Results for films with (010) faces (density of states at the Fermi level and work function)

For this table I ran Quantum ESPRESSO with PBEsol on 8 films with (010) faces and took their density of states at the Fermi level and work function from the output.

```
crystal,crystal structure,film,DOS at the Fermi level (states/eV per atom),work function (eV)
TiNbS4(010),Cmmm,8.4 Å,0.6,5.3
NiSi(010),Pmmn,6.5 Å,0.3,4.9
NbW2Mo2(010),Fmmm,9.0 Å,0.8,4.6
Ni2SiGe(010),Pmc2_1,16.9 Å,0.5,4.5
Ti2TaVSi4(010),–,"10 Å, V at the surface",0.4,4.3
TiTaSi2(010),–,"10 Å, Ta at the surface",0.5,4.2
TiSi(010),Pnma,7.2 Å,0.6,4.0
HfTi2TaSi4(010),–,"10 Å, Hf at the surface",0.7,3.9
```

There is no pattern I can make out linking density of states at the Fermi level to work function for these crystals. NbW2Mo2(010) comes out on top in density of states at the Fermi level at 0.8 states/eV per atom, while NiSi(010) sits at the bottom with 0.3 states/eV per atom.